For 20 crystals of space group Pm I have put together the density of states near the Fermi level, formation energy, volume per atom and density below. None of these numbers are measured. They come from LDA calculations run in VASP 6.6.1.

```
crystal       DOS within 0.2 eV of the Fermi level (states/eV per atom)  formation energy (eV/atom)  volume per atom (Å³)  density (g/cm³)
Ti5Nb3                                                            1.231                      0.0885                16.509              6.5
Ni2Cu3Ag                                                          0.593                      0.0944                11.512             10.0
TaVS5                                                             0.489                     -0.6603                19.448              4.8
Hf2CoPtSi4                                                        0.419                     -0.5633                14.955             10.0
FeCoNi2B4                                                         0.397                     -0.4453                 7.533              7.6
Co2NiPtGe4                                                        0.322                     -0.4014                13.483             10.2
Zr2Ni2SiGe3                                                       0.312                     -0.5764                14.948              7.6
In2Cu3Ag3                                                         0.292                      0.0091                15.204             10.2
Ga3Au2Ir2Sn3                                                      0.283                     -0.2099                19.000             11.7
Ni3IrSi3Ge                                                        0.274                     -0.5744                12.600              8.7
HfSnTe2S2                                                         0.268                     -0.7375                26.513              6.4
CuAg5Sn2                                                          0.263                     -0.0061                16.910             10.3
NiPdSiGe                                                          0.257                     -0.5221                13.539              8.2
CdCoSb2S2                                                         0.257                     -0.3138                19.848              6.7
HfTiSiGe                                                          0.253                     -0.7784                15.869              8.6
PdPt3Si2Ge2                                                       0.252                     -0.6119                15.270             12.1
PdIr3Si3Ge                                                        0.239                     -0.6509                14.408             12.1
FeCoPt2B4                                                         0.236                     -0.2589                 9.126             12.5
NiPd2IrSi4                                                        0.227                     -0.6593                13.611              8.8
Si3GeSnC3                                                         0.100                      0.2655                13.646              4.7
```

There is no clear pattern linking the density to the density of states near the Fermi level in these data. With a density of 6.5 g/cm³, Ti5Nb3 is very close to HfSnTe2S2 at 6.4 g/cm³. Even so, the density of states near the Fermi level of Ti5Nb3 is 1.231 states/eV per atom, clearly apart from the 0.268 states/eV per atom of HfSnTe2S2.